Crystals that contain aluminium: density, band gap and mean nearest-neighbour distance

For 8 crystals that contain aluminium, the table lists density, band gap and mean nearest-neighbour distance as calculated at the PBEsol+D3 level in GPAW. The mean atomic mass column comes from the formula alone, not from the calculations.

| crystal | density (g/cm³) | band gap (eV) | mean atomic mass (u) | mean nearest-neighbour distance (Å) |
|---|---|---|---|---|
| AlB3N4 (Amm2) | 3.44 | 3.035 | 14.43 | 1.60 |
| CaAl2 (cubic Laves) | 2.54 | 0.000 | 31.35 | 2.95 |
| AlBAsN (P-6m2) | 3.30 | 0.568 | 31.68 | 1.88 |
| Ga3AlN4 (P3m1) | 5.33 | 2.233 | 36.52 | 1.93 |
| AlB3As4 (Amm2) | 4.74 | 0.253 | 44.89 | 2.12 |
| MgAlGaSe4 (I-4) | 4.28 | 2.223 | 62.41 | 2.42 |
| GaAlSb2 (Pmn2_1) | 4.97 | 0.765 | 85.06 | 2.64 |
| AlGa3Sb4 (P3m1) | 5.31 | 0.192 | 90.40 | 2.63 |

The band gap ranges from 0.000 eV for CaAl2 to 3.035 eV for AlB3N4. On the whole, the mean nearest-neighbour distance falls as the band gap rises, though not for every pair. The tendency does not hold for MgAlGaSe4 and AlBAsN. Although MgAlGaSe4 has the larger band gap, 2.223 eV compared with 0.568 eV, its mean nearest-neighbour distance of 2.42 Å is larger than the 1.88 Å of AlBAsN. The 3 crystals that contain nitrogen have a mean band gap of 1.945 eV, against 0.687 eV for the others. PBEsol+D3 usually gives band gaps that are smaller than those measured.